All values of volume per atom, band gap and density in the table refer to 9 crystals that contain cadmium and were computed with the unnamed plane-wave code at the HSE06 level.

\begin{tabular}{lrrr}
\hline
crystal & volume per atom (Å³) & band gap (eV) & density (g/cm³) \\
\hline
MgCdS2 (P-4m2) & 24.036 & 3.142 & 3.5 \\
NaCdAgSiS4 (I-4) & 23.331 & 2.574 & 3.6 \\
Zn3Cd2SeS4 (I-4m2) & 22.639 & 2.285 & 4.6 \\
CdP2 (Pna2\_1) & 23.460 & 2.112 & 4.1 \\
Cd4SeS3 (Pmm2) & 26.320 & 1.840 & 4.9 \\
CdPbO3 (R-3) & 13.916 & 1.262 & 8.8 \\
Mg2CdHg2Te5 (I-4m2) & 34.688 & 1.260 & 5.7 \\
CdCu2SnTe4 (Aem2) & 30.683 & 0.000 & 5.9 \\
Cd3PbSe4 (Pm-3m) & 24.598 & 0.000 & 7.3 \\
\hline
\end{tabular}

The band gap tends to decrease as the density increases, so that crystals whose density is higher mostly show a smaller band gap. Not all pairs follow the trend. For CdPbO3, the density is higher than for CdCu2SnTe4 (8.8 g/cm³ against 5.9 g/cm³), while the band gap of CdPbO3 (1.262 eV) is larger than that of CdCu2SnTe4 (0.000 eV).

Whether each of these crystals can actually be made cannot be decided from such calculations, and some are known only on paper.